The table below gives the formation energy and density of states near the Fermi level of 20 crystals of three elements, calculated with SCAN in VASP.

\begin{tabular}{lrrr}
\hline
crystal & structure & formation energy (eV/atom) & DOS within 0.2 eV of the Fermi level (states/eV per atom) \\
\hline
CoPtSi & half-Heusler & -0.6498 & 0.391 \\
SrGa2Ag3 & P6/mmm & -0.2696 & 0.459 \\
BaCrO3 & cubic perovskite & -2.6292 & 0.706 \\
GeSn4C3 & Amm2 & 0.8383 & 0.079 \\
Li2CdSi & P-6m2 & 0.3103 & 0.450 \\
SrAgO2 & P4/mmm & -1.7353 & 0.150 \\
TiVN & P4/nmm & -1.3774 & 0.447 \\
As2SeO2 & I4/mmm & -0.5185 & 0.037 \\
Li6SeC & P-6m2 & -0.3151 & 0.083 \\
HfWSi4 & Amm2 & -0.1281 & 0.409 \\
Li6TeC & P-6m2 & -0.1712 & 0.082 \\
TaVN2 & Pmm2 & -1.2828 & 0.075 \\
HfTaAl4 & F-43m & -0.3261 & 0.430 \\
GeSn2Pb3 & P3m1 & 0.1059 & 0.178 \\
Co2AgRh & P3m1 & 0.1674 & 0.679 \\
ZrHfAl4 & F-43m & -0.5267 & 0.323 \\
TiMo3N4 & P2/m & -0.8211 & 0.414 \\
Li2InSb & P4/mmm & -0.4180 & 0.275 \\
BaRuO3 & cubic perovskite & -2.1024 & 0.255 \\
TiWC2 & P-4m2 & 0.0175 & 0.393 \\
\hline
\end{tabular}

The highest formation energy in the table belongs to GeSn4C3, at 0.8383 eV/atom, and the lowest to BaCrO3, at −2.6292 eV/atom. If you look for a link between density of states near the Fermi level and formation energy in these data, you will not find a clear one. It helps to group the crystals. Those that contain oxygen, 4 in all, have a mean formation energy of −1.7464 eV/atom, while the others come to −0.3029 eV/atom. Take Li2CdSi and TiVN. Their densities of states near the Fermi level are close, 0.450 states/eV per atom and 0.447 states/eV per atom, while their formation energies are clearly apart, 0.3103 eV/atom and −1.3774 eV/atom.